### Computed outward shift of the neighbours, defect formation energy and maximum shift of a host atom for point defects in crystals that contain germanium

Below are 7 point defects in crystals that contain germanium with their outward shift of the neighbours, defect formation energy and maximum shift of a host atom, calculated with PBEsol using VASP.

\begin{tabular}{lrrrrr}
\hline
crystal & crystal structure & defect & mean outward shift of neighbours (Å) & defect formation energy (eV) & max. shift of a host atom (Å) \\
\hline
Ge2SiN4 & Cc & Si vacancy, cell of 27 atoms & 0.125 & 10.4 & 0.24 \\
ZnGeN2 & P3m1 & Zn vacancy, cell of 35 atoms & 0.043 & 3.9 & 0.10 \\
ZnRu2Ge & P4/mmm & Zn-on-Ge antisite, cell of 32 atoms & 0.043 & 0.9 & 0.05 \\
ZrHf2GeO8 & P2/m & Zr-on-Hf antisite, cell of 24 atoms & 0.017 & 0.5 & 0.02 \\
Ni6SiGe & P4/mmm & Ge vacancy, cell of 31 atoms & -0.019 & 3.5 & 0.05 \\
Hf3Ge2 & P4/mbm & Hf vacancy (4-fold site), cell of 29 atoms & -0.033 & 1.9 & 0.18 \\
GeTe & rock salt & Te vacancy, cell of 31 atoms & -0.045 & 2.2 & 0.04 \\
\hline
\end{tabular}

On the whole, the defect formation energy and the maximum shift of a host atom rise together, though not in every case. The Ge vacancy in Ni6SiGe and the Hf vacancy in Hf3Ge2 go against this. The Ge vacancy in Ni6SiGe has the higher defect formation energy (3.5 eV against 1.9 eV), yet its maximum shift of a host atom is smaller (0.05 Å against 0.18 Å). The defect formation energy is highest for the Si vacancy in Ge2SiN4 (10.4 eV) and lowest for the Zr-on-Hf antisite in ZrHf2GeO8 (0.5 eV). The defects are neutral. Their energies are for atoms exchanged with the pure elements.